For each of 9 crystals that contain germanium, we calculated the Young's modulus, transverse speed of sound, density and longitudinal speed of sound with PBEsol, using VASP 6.6.1, and the results are collected in the table below.

| crystal | structure | Young's modulus (GPa) | transverse speed of sound (km/s) | density (g/cm³) | longitudinal speed of sound (km/s) |
|---|---|---|---|---|---|
| ZrGeO4 | Pc | 228.4 | 3.8 | 5.98 | 7.336 |
| Hf2GeSnO8 | Cmm2 | 271.2 | 3.6 | 8.08 | 6.642 |
| LiAgGeN2 | P-4m2 | 147.1 | 3.1 | 6.04 | 5.614 |
| TiNbGe2 | Cmmm | 164.9 | 2.9 | 7.40 | 5.567 |
| SiGeSn2 | P-4m2 | 85.1 | 2.6 | 5.06 | 4.485 |
| MgCdGe2As4 | I-4 | 69.9 | 2.3 | 4.86 | 4.414 |
| Ge2Sn | I4_1/amd | 82.9 | 2.5 | 5.48 | 4.272 |
| MgHgGe2As4 | I-4 | 67.9 | 2.2 | 5.59 | 4.088 |
| Sr2Ge | Pnma | 43.4 | 2.0 | 4.22 | 3.532 |

If you sort the table by Young's modulus, you will find that a higher Young's modulus generally means a higher density. One exception is worth pointing out: SiGeSn2 has a higher Young's modulus than MgHgGe2As4 (85.1 GPa against 67.9 GPa), but its density is lower, 5.06 g/cm³ compared with 5.59 g/cm³.